We calculated the band gaps of 16 crystals that contain zinc with r2SCAN, using the unnamed code, and list them in the table. The crystal structures had been relaxed beforehand with a different method, PBE. Only the mean atomic mass is not a calculated result. It is obtained from the formula.

```
crystal	structure	mean atomic mass (u)	band gap (eV)
ZnPb	CsCl type	136.29	0.000
Zn4CdSnO6	Cm	49.05	0.438
Zn3Cd4HgSe8	Cm	92.38	0.898
ZnCdTeSe	R3m	96.09	1.092
Zn3As2	P4_2/nmc	69.20	0.191
Zn3Sb2	P4_2/nmc	87.93	0.000
Zn4CdCuO6	Cm	44.46	0.000
Zn2Hg2Te3Se	R3m	124.21	0.000
ZnRuBiP	R3m	101.60	0.000
Mg2Zn2Si4P5N3	P1	30.54	1.454
Mg2ZnO3	Immm	27.00	3.404
Zn4SiGeO8	I-4	35.02	2.763
Sc2Zn2CdO6	R3m	39.01	1.608
Zn3P2	P4_2/nmc	51.62	0.670
Ba2ZnMoO6	Fm-3m	53.20	2.583
Mg2ZnGeO4	Amm2	31.33	1.549
```

The band gap falls step by step along Zn3P2 0.670 eV, Zn3As2 0.191 eV, Zn3Sb2 0.000 eV, where one element is replaced by the next one down its group. Crystals with a higher mean atomic mass tend to have a smaller band gap. One exception is ZnCdTeSe, which has a higher mean atomic mass than Zn4CdCuO6 (96.09 u against 44.46 u) but a larger band gap (1.092 eV against 0.000 eV). Among the crystals, 3 contain magnesium. Their band gap averages 2.136 eV, while that of the others averages 0.788 eV.